For 8 crystals that contain yttrium, I computed the band gap and mean nearest-neighbour distance with SIESTA at the PBE level, and the results are collected in the following table. The mean atomic mass is fixed by the formula of each crystal and is therefore not a calculated result.

\begin{tabular}{lrrr}
\hline
crystal & mean atomic mass (u) & band gap (eV) & mean nearest-neighbour distance (Å) \\
\hline
YH2F (P4/mmm) & 27 & 2.56 & 2.1423 \\
CaYMg4 (F-43m) & 38 & 0.00 & 3.2170 \\
Y2Sc2InN5 (I4mm) & 45 & 0.32 & 2.2924 \\
Cs2NaYF6 (Fm-3m) & 49 & 6.96 & 2.4165 \\
YIn4N5 (R-3m) & 62 & 0.25 & 2.3847 \\
LuYO3 (P3m1) & 62 & 4.07 & 2.2560 \\
YAlGe (I4\_1md) & 63 & 0.00 & 2.6705 \\
YAu (CsCl type) & 143 & 0.00 & 3.1073 \\
\hline
\end{tabular}

A larger band gap usually goes with a smaller mean nearest-neighbour distance in this table. Compared with YH2F, Cs2NaYF6 has a larger band gap, 6.96 eV against 2.56 eV. Its mean nearest-neighbour distance, however, is larger: 2.4165 Å for Cs2NaYF6 and 2.1423 Å for YH2F.